# Overview of crystals that contain mercury with calculated band gaps

The table lists the band gaps of 10 crystals that contain mercury, calculated with HSE06 in VASP. Before these calculations, we relax all crystal structures with LDA. The mean atomic mass column derives from the formula of each crystal, not from the calculations. Whether each of these crystals can actually be made lies outside what such calculations show, and some exist only on paper.

| crystal | band gap (eV) | mean atomic mass (u) |
|---|---|---|
| Hg2TeSe (P3m1) | 0.0 | 152 |
| Cd5Hg3Te8 (Pm) | 0.9 | 137 |
| Hg2SnTeSe2 (I4/mmm) | 0.0 | 134 |
| ZnCdHgTe3 (Imm2) | 1.2 | 127 |
| Hg4SeS3 (P-43m) | 0.3 | 122 |
| Mg2CdHg2Te5 (I-4m2) | 1.4 | 120 |
| MgCdHgTe3 (Imm2) | 1.5 | 120 |
| HgS (zinc blende) | 0.5 | 116 |
| CdHgS2 (P-4m2) | 1.4 | 94 |
| ZnCdHgS3 (Imm2) | 1.8 | 79 |

The table shows a tendency for the mean atomic mass to decrease as the band gap increases. Counter to this tendency, the mean atomic mass of Cd5Hg3Te8 (137 u) is higher than that of Hg4SeS3 (122 u), even though the band gap of Cd5Hg3Te8 is larger (0.9 eV vs 0.3 eV). Among the 6 crystals that contain cadmium, the mean band gap is 1.4 eV, against 0.2 eV for all other entries.